Table of elastic constant C13, elastic constant C11 and Young's modulus for crystals that contain antimony

The values in this table are calculated elastic constant C13, elastic constant C11 and Young's modulus for 20 crystals that contain antimony, obtained with MACE-MPA-0 as implemented in MACE.

```
crystal,C13 (GPa),C11 (GPa),Young's modulus (GPa)
PbSbPO6 (P312),47.62,244.9,133
Li2TaSbO6 (P4/m),56.42,239.2,239
SrCaSb4O12 (P-31m),43.86,227.4,127
PbBiSbO6 (P312),45.91,183.7,96
Al4SbAsP2 (R3m),49.44,132.3,90
Ga5SbP4 (I-4),53.44,122.5,107
KZn4SbO3 (P-6m2),23.57,113.5,65
Fe4Sb2TeSe (P-6m2),53.76,113.4,102
Al2Ga6SbAs7 (P3m1),35.59,108.4,80
Al4Sb2AsP (R3m),41.96,107.2,75
AlIn4SbP4 (I-4),55.35,101.5,76
GaAlSb2 (P-4m2),40.37,93.0,66
Al2In4Sb3P3 (P3m1),34.17,90.4,59
CaAg4Sb2 (R-3m),26.60,90.2,31
In4SbAsP2 (P-4m2),45.64,89.2,57
Ga2BSbAs2 (I-4m2),59.87,88.8,68
GaIn2SbAs2 (P-3m1),46.68,81.9,55
In8Sb3As3P2 (P3m1),29.33,73.9,52
AlGaIn2Sb4 (P3m1),24.62,73.1,54
Ba2Ca2BiSbS (I4mm),8.98,69.4,48
```

A higher elastic constant C11 is, as a rule, accompanied by a higher Young's modulus. The tendency does not hold for KZn4SbO3 and AlIn4SbP4. Although the elastic constant C11 of KZn4SbO3, 113.5 GPa, is higher than that of AlIn4SbP4, 101.5 GPa, its Young's modulus of 65 GPa is lower than the 76 GPa of AlIn4SbP4.

At 244.9 GPa, the elastic constant C11 of PbSbPO6 is the highest in the table. The lowest is that of Ba2Ca2BiSbS, at 69.4 GPa. Of the crystals, 5 contain oxygen. Their mean elastic constant C11 is 201.7 GPa, compared with 95.7 GPa for the remainder.